## Calculated longitudinal speed of sound, transverse speed of sound and bulk modulus of crystals that contain aluminium

The longitudinal speed of sound, transverse speed of sound and bulk modulus of 12 crystals that contain aluminium were calculated with PET-OMAD-S in UPET, and the results are collected in the following table.

<table>
<tr><th>crystal</th><th>longitudinal speed of sound (km/s)</th><th>transverse speed of sound (km/s)</th><th>bulk modulus (GPa)</th></tr>
<tr><td>AlPb3 (Cu3Au type)</td><td>2.4</td><td>0.9</td><td>43.3</td></tr>
<tr><td>Al3Sn (P6_3/mmc)</td><td>4.1</td><td>1.3</td><td>63.5</td></tr>
<tr><td>AlGa3InAs3P2 (Cm)</td><td>5.0</td><td>2.8</td><td>67.1</td></tr>
<tr><td>AlCuW (Imma)</td><td>5.4</td><td>3.0</td><td>198.6</td></tr>
<tr><td>Sc2AlGa3 (R-3m)</td><td>5.5</td><td>3.3</td><td>83.7</td></tr>
<tr><td>Al7InSb2As2P4 (Cm)</td><td>5.5</td><td>3.0</td><td>66.0</td></tr>
<tr><td>NbAlRh2 (P4/mmm)</td><td>5.9</td><td>3.2</td><td>204.5</td></tr>
<tr><td>AlGa2In3N6 (Cm)</td><td>6.4</td><td>3.5</td><td>155.2</td></tr>
<tr><td>Ti4Al3Mo (Cm)</td><td>6.4</td><td>3.5</td><td>121.4</td></tr>
<tr><td>Al3As2N (Cmc2_1)</td><td>6.5</td><td>3.5</td><td>98.0</td></tr>
<tr><td>Nb5Al2C3 (R-3m)</td><td>6.9</td><td>4.1</td><td>172.3</td></tr>
<tr><td>AlGa2BN4 (Cm)</td><td>7.7</td><td>3.6</td><td>210.6</td></tr>
</table>

Broadly speaking, the crystals with a higher longitudinal speed of sound are also those with a higher transverse speed of sound, though the link is a tendency rather than a rule. NbAlRh2 and Sc2AlGa3 go against this tendency. NbAlRh2 has the higher longitudinal speed of sound (5.9 km/s against 5.5 km/s), yet its transverse speed of sound is lower: 3.2 km/s against 3.3 km/s.